Using GPAW with PBEsol, we obtained the band gap and mean nearest-neighbour distance of 15 single layers, listed in the table below.

```
crystal     band gap (eV)  mean nearest-neighbour distance (Å)
Zr2TiTaSe8          0.000                                2.587
NbMoTe4             0.000                                2.722
TiMoSe2S2           0.000                                2.436
Hf2PSe2Cl           0.000                                2.565
ReMoSe4             0.000                                2.502
Ni2AsI              0.000                                2.407
HfSe3               0.167                                2.545
CdGeSe2             0.183                                2.574
Ge8Te4Se3S          0.570                                2.560
Pt2Sn2Se7S          0.765                                2.502
Sc2TeSeS            0.941                                2.628
Mo3Te5Se            1.270                                2.621
SrSbSe3             1.327                                2.635
MgGeI4              2.412                                2.925
CdF2                3.819                                2.243
```

At the top of the mean nearest-neighbour distance range stands MgGeI4 with 2.925 Å. At the bottom stands CdF2 with 2.243 Å. Knowing the band gap of a crystal here says little about its mean nearest-neighbour distance.